The following table covers 9 point defects in crystals that contain cobalt. It shows their calculated density of states near the Fermi level and maximum atomic spin moment, obtained with PBEsol in the unnamed plane-wave code.

```
crystal     crystal structure                                            defect  DOS within 0.4 eV of the Fermi level (states/eV per atom)  max. spin moment of an atom (μB)
CoRh                  WC type  5.56% Ni, +2% biaxial strain in the (0001) plane                                                        1.3                             1.939
TiTaCo8Cu2                R3m                                          4.17% Au                                                        1.2                             1.027
FeCo2Pt                  Pmmm               Fe-on-Pt antisite, cell of 32 atoms                                                        1.1                             2.735
Co5Ni4                 I4/mmm                        Fe-doped, cell of 27 atoms                                                        1.1                             2.560
HfCoPt6                P4/mmm                        Au-doped, cell of 32 atoms                                                        1.0                             2.175
Co3W                 P6_3/mmc                  B interstitial, cell of 25 atoms                                                        0.8                             0.184
CoSi                CsCl type                        Ga-doped, cell of 32 atoms                                                        0.7                             0.565
TaAlCo2               Heusler                        Si-doped, cell of 32 atoms                                                        0.6                             0.998
HfCoNiSi2               I-4m2               Si-on-Co antisite, cell of 25 atoms                                                        0.6                             0.180
```

The density of states near the Fermi level and the maximum atomic spin moment tend to move together. A crystal with a higher density of states near the Fermi level usually has a larger maximum atomic spin moment as well. CoRh with 5.56% Ni and the Fe-on-Pt antisite in FeCo2Pt go against this tendency. CoRh with 5.56% Ni has the higher density of states near the Fermi level of the two (1.3 states/eV per atom and 1.1 states/eV per atom), but its maximum atomic spin moment of 1.939 μB is smaller than that of the Fe-on-Pt antisite in FeCo2Pt, which is 2.735 μB.